Crystals of space group Cmmm that contain fluorine and their calculated volume per atom, lattice parameter b and density

Calculations with CHGNet 0.3.0 in the chgnet package supply the volume per atom, lattice parameter b and density of 8 crystals of space group Cmmm that contain fluorine, and these values make up the table below. The column of mean atomic masses is derived from the formulas and not from the calculations.

\begin{tabular}{lrrrr}
\hline
crystal & mean atomic mass (u) & volume per atom (Å³) & b (Å) & density (g/cm³) \\
\hline
SiPbN2F2 & 50.2 & 12.4 & 7.771 & 6.7 \\
CrCuF4 & 31.9 & 12.7 & 7.194 & 4.2 \\
CuAsF4 & 35.7 & 14.0 & 7.287 & 4.2 \\
CoNiF4 & 32.3 & 11.9 & 6.690 & 4.5 \\
MgCoF4 & 26.5 & 11.8 & 6.734 & 3.7 \\
MgHgF4 & 50.1 & 14.5 & 7.386 & 5.8 \\
MnCuF4 & 32.4 & 12.6 & 6.693 & 4.3 \\
CoPdF4 & 40.2 & 13.2 & 6.875 & 5.0 \\
\hline
\end{tabular}

The lattice parameter b is largest for SiPbN2F2, which reaches 7.771 Å, and smallest for CoNiF4, which has 6.690 Å. In most cases, the crystals whose lattice parameter b is larger are also those whose mean atomic mass is higher. One exception is CrCuF4. Its lattice parameter b of 7.194 Å exceeds the 6.693 Å of MnCuF4, while its mean atomic mass, at 31.9 u, is lower than that of MnCuF4, at 32.4 u. The 3 crystals that contain cobalt have a mean lattice parameter b of 6.766 Å, the others one of 7.266 Å.